# Calculated mean nearest-neighbour distance and surface energy of films that contain gold

Calculated mean nearest-neighbour distance and surface energy are given for 8 films that contain gold, using PET-MAD-S 1.6 as implemented in UPET.

```
crystal,crystal structure,film,mean nearest-neighbour distance (Å),surface energy (J/m²)
Na2Au(100),I4/mcm,7.4 Å,2.90,0.42
YAuPb(110),half-Heusler,9.5 Å,2.90,1.08
Zr2Hf2CuAu(100),C2/m,22.5 Å,2.85,2.48
CuAu2(001),C2/c,6.8 Å,2.71,1.01
AuSn4(001),Ccce,6.5 Å,2.71,0.41
Cd2CuAuPb2(110),F222,4.8 Å,2.68,0.62
K2Au2GeSe4(010),Fddd,7.0 Å,2.59,0.21
Rb4AuIrC4(11-20),P-3m1,11.0 Å,2.09,0.32
```

Where the mean nearest-neighbour distance is larger, the surface energy is usually higher too. This does not hold for Na2Au(100) and CuAu2(001): Na2Au(100) has the larger mean nearest-neighbour distance (2.90 Å against 2.71 Å), but its surface energy is lower (0.42 J/m² against 1.01 J/m²).